## Computed values of density of states near the Fermi level and work function in films that contain gold

The table lists density of states near the Fermi level and work function for 12 films that contain gold. All values were calculated with PBE in GPAW. The crystal structures were relaxed beforehand with PBEsol.

```
crystal          crystal structure                    film  DOS within 0.2 eV of the Fermi level (states/eV per atom)  work function (eV)
Li2AuP(0001)              P6_3/mmc                  11.6 Å                                                       0.08               1.760
Ag6Au(11-20)                   R-3                   7.6 Å                                                       0.25               4.106
Au2SnTe3(100)                 Imm2                   4.6 Å                                                       0.30               4.536
Ag2Au(111)                       –  7 Å, Ag at the surface                                                       0.31               4.590
AuSb2(001)                    Pa-3                  10.0 Å                                                       0.35               4.152
AlAuSn2(11-20)               P-3m1                   4.5 Å                                                       0.36               4.174
CdAuSn2(10-10)               P-3m1                   7.8 Å                                                       0.37               4.122
Ga2Au(111)            antifluorite                  10.5 Å                                                       0.42               4.273
In3Au2Sn(11-20)                R3m                   7.0 Å                                                       0.48               4.120
MnAu2(001)                  I4/mmm                   8.6 Å                                                       0.56               4.665
Ni2AuPt(110)                     –  8 Å, Au at the surface                                                       1.39               5.139
AuO2(001)                 I4_1/amd                   4.7 Å                                                       1.78               5.933
```

Sorting by density of states near the Fermi level gives a rough picture of the work function. Crystals with a higher density of states near the Fermi level mostly also have a larger work function. Compare In3Au2Sn(11-20) with Au2SnTe3(100). The density of states near the Fermi level is 0.48 states/eV per atom for In3Au2Sn(11-20) and 0.30 states/eV per atom for Au2SnTe3(100), so it is higher for In3Au2Sn(11-20). The work function is 4.120 eV for In3Au2Sn(11-20) and 4.536 eV for Au2SnTe3(100), which is smaller for In3Au2Sn(11-20). Another exception is CdAuSn2(10-10) compared with Ag2Au(111). CdAuSn2(10-10) has the higher density of states near the Fermi level, at 0.37 states/eV per atom against 0.31 states/eV per atom. Its work function is nonetheless smaller, at 4.122 eV against 4.590 eV. For AuO2(001), the density of states near the Fermi level is 1.78 states/eV per atom. No other crystal in the table reaches this value. At the other end, Li2AuP(0001) has the lowest density of states near the Fermi level, 0.08 states/eV per atom.